Calculations with HSE06@PBE in GPAW gave the ionisation energy and minimum direct gap of the 16 films that contain phosphorus listed here. The geometries used here came from an earlier relaxation with PBEsol.

| crystal | crystal structure | film | ionisation energy (eV) | minimum direct gap (eV) |
|---|---|---|---|---|
| Al2InAs2P(100) | I-4m2 | 4.1 Å | 5.7 | 2.41 |
| AlGaPN(11-20) | – | 8 Å, N at the surface | 5.5 | 1.00 |
| GaPO4(100) | I-4 | 4.9 Å | 9.6 | 4.91 |
| AlP(11-20) | wurtzite | 17.4 Å | 6.1 | 2.56 |
| AlGaInP3(010) | Imm2 | 7.9 Å | 5.8 | 2.35 |
| Al2AsP(11-20) | P3m1 | 7.9 Å | 6.1 | 2.46 |
| Al2GaInP4(11-20) | P3m1 | 5.9 Å | 6.1 | 1.90 |
| Na4HgP2(11-20) | R-3m | 12.4 Å | 4.0 | 1.32 |
| In2SbP(110) | – | 8 Å, Sb at the surface | 4.5 | 1.17 |
| B2PN(11-20) | R3m | 7.2 Å | 5.4 | 1.78 |
| Al5AsP4(100) | I-4 | 8.7 Å | 5.7 | 1.55 |
| AlGaIn2P4(010) | Cm | 4.0 Å | 6.2 | 2.79 |
| Al2B3P5(010) | Cm | 6.8 Å | 5.9 | 1.58 |
| Al5InAs3P3(010) | Cm | 6.0 Å | 5.9 | 1.06 |
| Al2GaP3(100) | I-4m2 | 3.9 Å | 6.4 | 3.11 |
| Zn2PI(11-20) | R3m | 8.1 Å | 6.0 | 2.86 |

The ionisation energy ranged from 4.0 eV for Na4HgP2(11-20) to 9.6 eV for GaPO4(100). A larger minimum direct gap mostly went together with a higher ionisation energy. The tendency did not hold for B2PN(11-20) and Al5InAs3P3(010). With a larger minimum direct gap (1.78 eV against 1.06 eV), B2PN(11-20) nevertheless had the lower ionisation energy of the two (5.4 eV against 5.9 eV). Averaged over the 6 crystals that contain gallium, the ionisation energy was 6.6 eV, and over the rest 5.5 eV.